Maximum shift of a host atom and outward shift of the neighbours of tellurium vacancies

Below you'll find 18 tellurium vacancies with their maximum shift of a host atom and outward shift of the neighbours. These are calculated values. The method was Stillinger-Weber, run in LAMMPS.

```
crystal      crystal structure                                                                  defect  max. shift of a host atom (Å)  mean outward shift of neighbours (Å)
CdTe               zinc blende                                            Te vacancy, cell of 31 atoms                           0.00                                   0.0
Cd5HgTe3S3                  Pm                              Te vacancy (site 2 of 3), cell of 23 atoms                           0.12                                  -0.1
Cd3HgTe2Se2               P3m1                    Te vacancy (next to 1 Cd and 3 Hg), cell of 31 atoms                           0.09                                  -0.1
ZnCd4Te4Se                 R3m                              Te vacancy (site 3 of 4), cell of 29 atoms                           0.09                                  -0.1
Zn3Te2S                   P3m1                              Te vacancy (site 2 of 4), cell of 35 atoms                           0.13                                  -0.1
Zn2TeSe                    R3m  Te vacancy, +0.5% biaxial strain in the (0001) plane, cell of 27 atoms                           0.14                                  -0.1
Cd3TeSeS                  P3m1                                            Te vacancy, cell of 23 atoms                           0.15                                  -0.1
Cd5Te2SeS2                 R3m                              Te vacancy (site 1 of 2), cell of 29 atoms                           0.17                                  -0.1
Cd2TeSe                   C222   Te vacancy, −3.6% biaxial strain in the (110) plane, cell of 31 atoms                           0.15                                  -0.1
Cd6Te2SeS3                P3m1                              Te vacancy (site 1 of 2), cell of 35 atoms                           0.21                                  -0.1
Zn2HgTe2Se                P3m1                    Te vacancy (next to 3 Hg and 1 Zn), cell of 23 atoms                           0.22                                  -0.2
Zn4TeSeS2                 P3m1                              Te vacancy (site 1 of 2), cell of 47 atoms                           0.22                                  -0.2
Zn4CdTe4Se                 R3m                              Te vacancy (site 2 of 4), cell of 29 atoms                           0.21                                  -0.2
Zn2Hg2Te3S                  Pm                              Te vacancy (site 2 of 3), cell of 31 atoms                           0.61                                  -0.3
Cd3TeS2                   P3m1    Te vacancy, −3% biaxial strain in the (0001) plane, cell of 23 atoms                           0.49                                  -0.3
HgCdTe2                     Cm                              Te vacancy (site 5 of 6), cell of 35 atoms                           2.23                                  -0.5
ZnHg2Te3                    Cm                              Te vacancy (site 4 of 6), cell of 23 atoms                           2.59                                  -0.6
CdHgTeSe                   R3m                                            Te vacancy, cell of 27 atoms                           2.79                                  -0.8
```

The Te vacancy in CdHgTeSe has the largest maximum shift of a host atom in the table, at 2.79 Å. The Te vacancy in CdTe has the smallest, at 0.00 Å. Crystals with a larger maximum shift of a host atom mostly have a smaller outward shift of the neighbours. It is a tendency, not a strict rule.